We tabulate the distance to the site's neighbours and change in volume per atom for 12 point defects in crystals that contain hydrogen. Every entry was calculated. The method is MACE-MPA-0+D3(BJ), and the program is MACE.

```
crystal  crystal structure                                                             defect  mean distance to neighbours (Å)  change in volume (%)
SrH4O3              Pmc2_1                                         Ba-doped, cell of 32 atoms                            3.029                 3.608
KB3H3                Fm-3m                                         Sr-doped, cell of 56 atoms                            3.009                -1.689
RbMgH3    cubic perovskite                                         Ba-doped, cell of 40 atoms                            2.782                -0.186
Ga3P3H2                R3m                                         Te-doped, cell of 32 atoms                            2.616                 4.387
CdH2O2               P-3m1                                         Bi-doped, cell of 45 atoms                            2.393                 1.309
GaHO2                 Pnma                                                           12.5% Pb                            2.239                 6.385
InHO2               Pmn2_1                                         Zn-doped, cell of 32 atoms                            2.170                -1.405
CsCaH3                R-3m  Lu-doped, −1% biaxial strain in the (111) plane, cell of 35 atoms                            2.119                -0.850
AlGaH6                Imma                                         Hg-doped, cell of 32 atoms                            1.921                 6.386
MgH2                rutile                                         Ga-doped, cell of 48 atoms                            1.815                -0.710
CuH2SO5                P-1                                                              10% N                            1.511                -0.319
ScHO2               Cmc2_1                                                            12.5% N                            1.039                 3.271
```

No clear link between the distance to the site's neighbours and the change in volume per atom appears in this table. Ba-doped SrH4O3 and Sr-doped KB3H3 have nearly the same distance to the site's neighbours, 3.029 Å and 3.009 Å. Their change in volume per atom differs clearly, 3.608 % against -1.689 %. The largest distance to the site's neighbours belongs to Ba-doped SrH4O3, with 3.029 Å. The smallest belongs to ScHO2 with 12.5% N, with 1.039 Å.